Crystals of space group Pmmn: densities of states near the Fermi level

The table below lists densities of states near the Fermi level for 8 crystals of space group Pmmn, calculated with LDA in FLEUR. Structural relaxation was done beforehand with PBEsol. The mean atomic masses were worked out from the formulas alone.

```
crystal  mean atomic mass (u)  DOS within 0.2 eV of the Fermi level (states/eV per atom)
Ni3Ru                    69.3                                                        1.8
NiCu2Sn                  76.1                                                        0.4
CoCu2Sn                  76.2                                                        0.6
ZrHfSi2                  81.5                                                        0.4
AlAg3                    87.6                                                        0.3
Ag3Sn                   110.6                                                        0.3
Cu2AuSn                 110.7                                                        0.3
Ag3Sb                   111.3                                                        0.2
```

The highest density of states near the Fermi level in the table belongs to Ni3Ru (1.8 states/eV per atom), the lowest to Ag3Sb (0.2 states/eV per atom). In most pairs of crystals, the one with the higher density of states near the Fermi level has the lower mean atomic mass. The tendency does not hold for CoCu2Sn and NiCu2Sn. Although CoCu2Sn has the higher density of states near the Fermi level, 0.6 states/eV per atom compared with 0.4 states/eV per atom, its mean atomic mass of 76.2 u is higher than the 76.1 u of NiCu2Sn.